The table lists the effective electron mass, volume per atom and band gap of 13 crystals of four elements, as calculated with PBEsol+D3 in GPAW 26.7.0.

| crystal | structure | electron mass (mₑ) | volume per atom (Å³) | band gap (eV) |
|---|---|---|---|---|
| AlIn2Sb2P | I-4m2 | 0.04 | 28.8 | 0.3 |
| Li4Mg4Bi3As | P-43m | 0.07 | 23.4 | 0.6 |
| ZnBeSi2As4 | I-42m | 0.16 | 19.6 | 0.5 |
| Al2Ga4As5P | P1 | 0.16 | 22.2 | 1.1 |
| Al2Ga4As3P3 | P1 | 0.19 | 21.4 | 1.3 |
| Li4Mg4BiAs3 | P-43m | 0.19 | 20.4 | 0.6 |
| SrCaSn2O6 | P4/mmm | 0.22 | 13.0 | 1.7 |
| Li3Al2GaS6 | C2 | 0.23 | 17.7 | 1.6 |
| CaSn2PbO6 | P4/mmm | 0.25 | 13.1 | 1.8 |
| CaCdSn2O6 | R3 | 0.26 | 13.0 | 2.0 |
| Al2GaAs2P | P3m1 | 0.33 | 21.8 | 1.2 |
| LiSe2ClO2 | Imm2 | 1.17 | 20.7 | 0.7 |
| LiS2ClO2 | Imm2 | 1.59 | 19.8 | 1.9 |

When the crystals are compared by band gap, those with the larger values are mostly found to have a larger effective electron mass too. An exception is found for SrCaSn2O6 and LiSe2ClO2: the band gap of SrCaSn2O6 is larger (1.7 eV against 0.7 eV), yet its effective electron mass is smaller (0.22 mₑ against 1.17 mₑ).